**Crystals of space group R-3m: calculated minimum direct gaps**

We calculate the minimum direct gaps of 8 crystals of space group R-3m with LDA, using Elk 10.4.9, and collect the results in the table below. The crystal structures were relaxed with PBE+D3(BJ) before these calculations. Unlike the other columns, the mean atomic mass comes from the chemical formula, not from a calculation.

<table>
<tr><th>crystal</th><th>mean atomic mass (u)</th><th>minimum direct gap (eV)</th></tr>
<tr><td>Bi2Te3</td><td>160.2</td><td>0.2</td></tr>
<tr><td>Bi2S3</td><td>102.8</td><td>0.4</td></tr>
<tr><td>As2S3</td><td>49.2</td><td>0.6</td></tr>
<tr><td>CdBr2</td><td>90.7</td><td>2.6</td></tr>
<tr><td>MgI2</td><td>92.7</td><td>3.5</td></tr>
<tr><td>MgBr2</td><td>61.4</td><td>4.1</td></tr>
<tr><td>MgCl2</td><td>31.7</td><td>5.2</td></tr>
<tr><td>MgF2</td><td>20.8</td><td>6.4</td></tr>
</table>

In general, a higher mean atomic mass goes with a smaller minimum direct gap in this table. MgI2 does not fit this tendency: its mean atomic mass is higher than that of As2S3 (92.7 u against 49.2 u), yet its minimum direct gap is larger, 3.5 eV against 0.6 eV. Split the table into the 4 crystals that contain magnesium and the rest. The mean minimum direct gap is 4.8 eV in the first group and 1.0 eV in the second.